## Computed minimum direct gaps for crystals of space group P-43m

For 9 crystals of space group P-43m, the table gives the minimum direct gaps as HSE06@PBE calculations in GPAW yield them. The structures we use had previously been relaxed with a different method, PBEsol. The formula alone determines the mean atomic mass, so this column is not a calculated result.

```
crystal,minimum direct gap (eV),mean atomic mass (u)
InB3N4,4.690,25.41
CaZn3O4,3.177,37.53
Zr3GeO8,6.165,39.52
Na2Cd3S4,2.348,56.83
Ga4SbP3,1.038,61.70
ZnCd3S4,2.319,66.36
Na2Cd3Se4,1.777,77.68
Na2Cd3Te4,1.661,99.29
ZnCd3Te4,1.576,114.13
```

Of all entries, Zr3GeO8 shows the largest minimum direct gap (6.165 eV), while Ga4SbP3 shows the smallest (1.038 eV). Crystals with a larger minimum direct gap tend to have a lower mean atomic mass. Compare Na2Cd3Se4 with Ga4SbP3: the minimum direct gap of Na2Cd3Se4, 1.777 eV, exceeds that of Ga4SbP3, 1.038 eV, yet the mean atomic mass of Na2Cd3Se4, 77.68 u, is higher than the 61.70 u of Ga4SbP3. Down one group of the periodic table, with only one element changing, the minimum direct gap falls at each step: Na2Cd3S4 2.348 eV, Na2Cd3Se4 1.777 eV, Na2Cd3Te4 1.661 eV.